# A table of crystals of space group P2 that contain oxygen with their lattice parameter b, minimum optical phonon frequency, density and maximum zone-centre phonon frequency without LO shift

Here we collect 11 crystals of space group P2 that contain oxygen together with their lattice parameter b, minimum optical phonon frequency, density and maximum zone-centre phonon frequency without LO shift. Every value was calculated with PET-OMat-S, using UPET 0.3.1.

| crystal | b (Å) | min. optical phonon at Γ (cm⁻¹) | density (g/cm³) | max. phonon at Γ, no LO shift (cm⁻¹) |
|---|---|---|---|---|
| HfTi2RuO8 | 5.5061 | 109.7 | 5.60 | 772.8 |
| HfV2WO8 | 5.5780 | 109.3 | 6.32 | 854.4 |
| MgZnW2O8 | 5.7712 | 105.8 | 7.04 | 852.9 |
| Fe2WMoO8 | 5.7839 | 104.1 | 6.14 | 838.2 |
| MgCuW2O8 | 5.8041 | 100.7 | 7.06 | 836.2 |
| MgZnMo2O8 | 5.7705 | 97.5 | 5.02 | 813.7 |
| MgCdW2O8 | 5.8855 | 93.4 | 7.07 | 845.5 |
| MgHgW2O8 | 5.9422 | 78.7 | 7.85 | 829.9 |
| Na6WPbO8 | 6.7375 | 48.7 | 5.17 | 731.0 |
| HfNbV2O8 | 5.5216 | -117.5 | 5.39 | 779.0 |
| HfTiV2O8 | 5.4533 | -509.9 | 5.17 | 758.2 |

On the whole, the maximum zone-centre phonon frequency without LO shift is higher where the density is higher, although this is a tendency and not a strict rule. One exception: MgHgW2O8 has a higher density than HfV2WO8 (7.85 g/cm³ against 6.32 g/cm³), while its maximum zone-centre phonon frequency without LO shift is lower (829.9 cm⁻¹ against 854.4 cm⁻¹). Of all the crystals in the table, MgHgW2O8 has the highest density, 7.85 g/cm³, and MgZnMo2O8 the lowest, 5.02 g/cm³. Splitting the table in two, we find a mean density of 6.66 g/cm³ for the 7 crystals that contain tungsten and of 5.29 g/cm³ for the rest. In the table of phonon frequencies, a negative value stands for an imaginary frequency. When one appears, the structure is not stable in this form.